Crystals of space group I-4m2 and their calculated minimum direct gaps

For 11 crystals of space group I-4m2, the minimum direct gaps given here were obtained from PBE calculations carried out with GPAW 26.7.0. The geometries were taken from an earlier relaxation with PBEsol. The mean atomic mass needs no calculation of the crystal and is obtained from the formula alone.

\begin{tabular}{lrr}
\hline
crystal & minimum direct gap (eV) & mean atomic mass (u) \\
\hline
ZrHfSiGeO8 & 5.0 & 42 \\
Al2GaN3 & 3.3 & 28 \\
TiSi2SnO8 & 3.0 & 29 \\
Al2InP3 & 1.8 & 44 \\
AlGa2As2P & 1.4 & 58 \\
Zn2CdTe3 & 1.1 & 104 \\
GaIn2P3 & 0.9 & 65 \\
Ga2InN3 & 0.8 & 49 \\
GaIn2AsP2 & 0.5 & 73 \\
AlIn2Sb3 & 0.3 & 104 \\
Cd2HgTe3 & 0.2 & 135 \\
\hline
\end{tabular}

The minimum direct gap is largest for ZrHfSiGeO8, at 5.0 eV, and smallest for Cd2HgTe3, at 0.2 eV. In general, a larger minimum direct gap goes along with a lower mean atomic mass in this set. Zn2CdTe3 and Ga2InN3 go against this: Zn2CdTe3 has the larger minimum direct gap of the two (1.1 eV against 0.8 eV), yet its mean atomic mass is higher (104 u against 49 u). The 5 crystals that contain indium have a mean minimum direct gap of 0.9 eV, while the remaining ones average 2.3 eV.